# Elastic constant C44, elastic constant C13 and Young's modulus of crystals that contain tellurium

The table below covers 15 crystals that contain tellurium and gives the elastic constant C44, elastic constant C13 and Young's modulus of each. SevenNet-l3i5 calculations in SevenNet 0.13.0 supply every value.

```
crystal      structure  C44 (GPa)  C13 (GPa)  Young's modulus (GPa)
Mg6TeSO12          R-3       66.0       84.8                 167.91
ThTeO           P4/nmm       42.7       58.3                  91.35
Zn2TeSe          P-4m2       30.1       43.8                  54.64
ThAsTe          P4/nmm       27.0       52.0                  63.32
AlGaCdTe4          I-4       21.0       21.1                  35.20
Ge2TeS3           R-3m       18.3       28.8                  45.52
Zn5Te2Se2S         R3m       17.1       33.3                  50.83
Zn5HgTe6          P3m1       15.1       25.2                  46.14
Cd5Te2SeS2         R3m       12.4       27.7                  36.75
Mn2ZnCdTe4         R3m       11.5       27.8                  33.31
LiInTe2           R-3m       11.3       20.8                  33.74
CdHgTeS           P3m1       10.1       26.0                  28.73
MnZnTe2           P312        7.3       32.9                  26.55
Na4ZnTe2Cl2     I4/mmm        7.0        8.1                  25.64
InAuTeSe          P3m1        2.9       30.4                  18.55
```

The table's highest elastic constant C44 belongs to Mg6TeSO12 (66.0 GPa), its lowest to InAuTeSe (2.9 GPa). A higher elastic constant C44 generally goes with a higher Young's modulus in this table. AlGaCdTe4 and Zn5HgTe6 run against this tendency: AlGaCdTe4 has the higher elastic constant C44 (21.0 GPa against 15.1 GPa), yet its Young's modulus is lower (35.20 GPa against 46.14 GPa).